# Crystals that contain copper and their calculated longitudinal speed of sound, Poisson's ratio and formation energy

We list 8 crystals that contain copper in the table below. Each row shows the longitudinal speed of sound, Poisson's ratio and formation energy of one crystal. These values were computed with MACE-MPA-0 in MACE.

```
crystal,longitudinal speed of sound (km/s),Poisson's ratio,formation energy (eV/atom)
VCu3 (P6_3/mmc),5.0,0.3360,0.1703
CoCu2AuSn4 (P2/m),3.6,0.3309,-0.0518
InCuAu2Sn4 (P2/m),2.8,0.4046,-0.0683
CoCuSbAs (P3m1),4.3,0.3493,-0.0895
Al4CoCu (C2/m),6.1,0.3554,-0.2189
AlCoCuIr (F-43m),5.1,0.3420,-0.2748
AlInCu2O4 (P2/m),6.1,0.3329,-1.6816
TaNbCu2O6 (R-3),6.3,0.3533,-2.0467
```

VCu3 has the highest formation energy in the table, at 0.1703 eV/atom. TaNbCu2O6 has the lowest, at -2.0467 eV/atom. As a rule, a higher longitudinal speed of sound goes with a lower formation energy in this table. Compare VCu3 with InCuAu2Sn4. The longitudinal speed of sound is higher for VCu3 (5.0 km/s against 2.8 km/s). The formation energy is higher for VCu3 (0.1703 eV/atom against -0.0683 eV/atom). This runs against the tendency. The mean formation energy is -0.1588 eV/atom for the 4 crystals that contain cobalt. It is -0.9066 eV/atom for all other crystals.

Not every crystal here has necessarily been made. The calculations cannot tell us which ones can be. Some exist only on paper.